### Films with (010) faces: work function and density of states near the Fermi level

For 10 films with (010) faces I ran vdW-DF-C09 calculations in SIESTA. The table gives the resulting work function and density of states near the Fermi level. The structures were relaxed beforehand with PBE.

| crystal | crystal structure | film | work function (eV) | DOS within 0.2 eV of the Fermi level (states/eV per atom) |
|---|---|---|---|---|
| Zr2HfTiN2(010) | Amm2 | 15.4 Å | 2.76 | 0.7 |
| ZrGa2(010) | Cmmm | 19.5 Å | 3.79 | 0.4 |
| TiSiGe(010) | Imm2 | 8.7 Å | 4.17 | 0.4 |
| Al2CoCu(010) | Pmc2_1 | 15.3 Å | 4.35 | 0.5 |
| TiTaO4(010) | Cmmm | 13.6 Å | 4.42 | 0.4 |
| HfVSi4(010) | Amm2 | 7.1 Å | 4.43 | 0.4 |
| HgPd2Pt(010) | C2/m | 5.8 Å | 4.62 | 1.2 |
| FeHSe2(010) | Pnnm | 5.9 Å | 4.88 | 0.9 |
| CoReP(010) | Pnma | 5.7 Å | 5.10 | 1.1 |
| CuAsS(010) | Pnma | 7.7 Å | 5.17 | 0.3 |

Of all entries, CuAsS(010) has the largest work function (5.17 eV) and Zr2HfTiN2(010) the smallest (2.76 eV). There is no obvious link between the density of states near the Fermi level and the work function in these data. Crystals that contain titanium (3 of them) show a mean work function of 3.78 eV. The others show 4.62 eV.